Using VASP at the PBE level, we calculated the mean nearest-neighbour distance and work function of 14 films with (100) faces that contain silicon. The results are tabulated below.

| crystal | crystal structure | film | mean nearest-neighbour distance (Å) | work function (eV) |
|---|---|---|---|---|
| CoNiSi4(100) | C2/m | 18.7 Å | 2.30 | 4.9 |
| NiSi(100) | – | 10 Å, Si at the surface | 2.29 | 4.8 |
| PdPtSiGe(100) | Pmn2_1 | 7.2 Å | 2.43 | 4.6 |
| Ir2SiGe(100) | P2_1 | 14.5 Å | 2.49 | 4.6 |
| ScNi2Si2(100) | I4/mmm | 3.8 Å | 2.31 | 4.5 |
| NiRuSi2(100) | P2_1 | 9.2 Å | 2.37 | 4.4 |
| Mn2SiGe(100) | P2_1 | 4.6 Å | 2.41 | 4.4 |
| TiNiSi(100) | P4/nmm | 5.4 Å | 2.39 | 4.2 |
| TiTaSi2(100) | Cmmm | 5.4 Å | 2.60 | 4.1 |
| Zr2TiNiSi4(100) | – | 8 Å, Ni at the surface | 2.47 | 4.1 |
| CeNi2SiGe(100) | I4mm | 8.2 Å | 2.41 | 3.9 |
| LiYAlSi2(100) | Imm2 | 6.0 Å | 2.62 | 3.8 |
| YTiSi(100) | P4/nmm | 8.1 Å | 2.72 | 3.5 |
| LaCoSi(100) | – | 8 Å, Si at the surface | 2.46 | 3.0 |

Sorting the table by work function shows the mean nearest-neighbour distance generally decreasing, with some exceptions. Ir2SiGe(100) and TiNiSi(100) go against this tendency. Ir2SiGe(100) has the larger work function (4.6 eV against 4.2 eV), yet its mean nearest-neighbour distance is larger (2.49 Å against 2.39 Å). At 4.9 eV, the work function of CoNiSi4(100) is the largest in the set. At the other end, LaCoSi(100) has a work function of 3.0 eV.